We consider 11 crystals of space group P4/mmm that contain iridium. Their volume per atom and density were calculated at the MACE-MPA-0 level with MACE 0.3.16 and are listed in the table. The mean atomic mass needs no calculation, since it follows from the chemical formula alone.

| crystal | volume per atom (Å³) | mean atomic mass (u) | density (g/cm³) |
|---|---|---|---|
| PtIr | 14.9 | 194 | 21.564 |
| HfIr | 17.4 | 185 | 17.652 |
| TaNbIr2 | 16.2 | 165 | 16.876 |
| PdIr | 14.7 | 149 | 16.873 |
| TaAlIr2 | 14.9 | 148 | 16.508 |
| NiIr | 12.8 | 125 | 16.230 |
| MnIr | 13.7 | 124 | 15.031 |
| Ga2CoIr | 13.3 | 98 | 12.179 |
| Al2RhIr | 13.6 | 87 | 10.682 |
| AlIrBi2O6 | 11.8 | 73 | 10.294 |
| Co2PdIrSi8 | 14.3 | 53 | 6.206 |

A higher mean atomic mass is mostly accompanied by a larger volume per atom in this set, though not in every case. An example that departs from the trend is NiIr. Its mean atomic mass of 125 u lies above the 53 u of Co2PdIrSi8, yet its volume per atom is smaller: 12.8 Å³ against 14.3 Å³. Among these crystals, HfIr has the largest volume per atom, 17.4 Å³, and AlIrBi2O6 the smallest, 11.8 Å³.